On the Debye temperature, mean nearest-neighbour distance, longitudinal speed of sound and Poisson's ratio of crystals that contain tellurium

Each of the 7 crystals that contain tellurium in the table has been treated with optB88-vdW in SIESTA 5.4.2, and the Debye temperature, mean nearest-neighbour distance, longitudinal speed of sound and Poisson's ratio given there are the results of these calculations.

```
crystal     structure  elastic Debye temperature (K)  mean nearest-neighbour distance (Å)  longitudinal speed of sound (km/s)  Poisson's ratio
HgTe      zinc blende                         126.29                               2.8352                                 2.9             0.39
CdTe         wurtzite                         139.75                               2.8706                                 3.1             0.38
HgTe           P3_121                         153.23                               2.8162                                 2.7             0.29
CdTe      zinc blende                         153.91                               2.8629                                 3.3             0.36
TaTe4          P4/mcc                         185.51                               2.9343                                 3.0             0.24
HfTe2            Pa-3                         195.50                               2.9209                                 3.6             0.33
Sc4GeTe7        P-3m1                         227.78                               2.9068                                 3.7             0.26
```

A higher Debye temperature generally goes along with a larger mean nearest-neighbour distance in this table. The tendency is not without exceptions. Thus Sc4GeTe7 has a higher Debye temperature than TaTe4 (227.78 K against 185.51 K), yet its mean nearest-neighbour distance is smaller: 2.9068 Å compared with 2.9343 Å. At the upper end of the mean nearest-neighbour distance values stands TaTe4 with 2.9343 Å. The lower end is held by HgTe (P3_121), with 2.8162 Å.